Calculated density, maximum zone-centre phonon frequency without LO shift, mean nearest-neighbour distance and minimum optical phonon frequency of crystals of space group R3m

We calculate the density, maximum zone-centre phonon frequency without LO shift, mean nearest-neighbour distance and minimum optical phonon frequency of 10 crystals of space group R3m with GFN1-xTB, using tblite, and collect the results in the table below.

```
crystal     density (g/cm³)  max. phonon at Γ, no LO shift (cm⁻¹)  mean nearest-neighbour distance (Å)  min. optical phonon at Γ (cm⁻¹)
GeSnC12               5.309                                  1235                               1.6067                            74.46
GaB4N5                4.355                                  1137                               1.5844                           135.12
Al2GaInBP5            3.247                                   647                               2.3049                            43.06
Ge5Sn4C               5.585                                   583                               2.4084                          -108.91
WS2                   8.101                                   445                               2.4175                           309.81
Si3Ge                 2.890                                   443                               2.4330                            79.37
Ga5As4N               5.066                                   433                               2.3544                            34.60
AlIn6As2P5            4.670                                   365                               2.5477                            21.99
Si3Sn5                4.849                                   354                               2.6046                            10.19
Ga4SbAs2P3            4.444                                   331                               2.4650                           -33.06
```

- The table shows a tendency for the maximum zone-centre phonon frequency without LO shift to decrease as the mean nearest-neighbour distance increases.
- A comparison of WS2 and Ga5As4N runs against this tendency. WS2 has the larger mean nearest-neighbour distance of the two (2.4175 Å against 2.3544 Å), while its maximum zone-centre phonon frequency without LO shift (445 cm⁻¹) is higher than that of Ga5As4N (433 cm⁻¹).
- Si3Sn5 gives the largest mean nearest-neighbour distance, 2.6046 Å. At the other end, GaB4N5 gives 1.5844 Å.

In this table, a negative frequency stands for an imaginary one. An imaginary frequency shows that the structure is not stable in this form.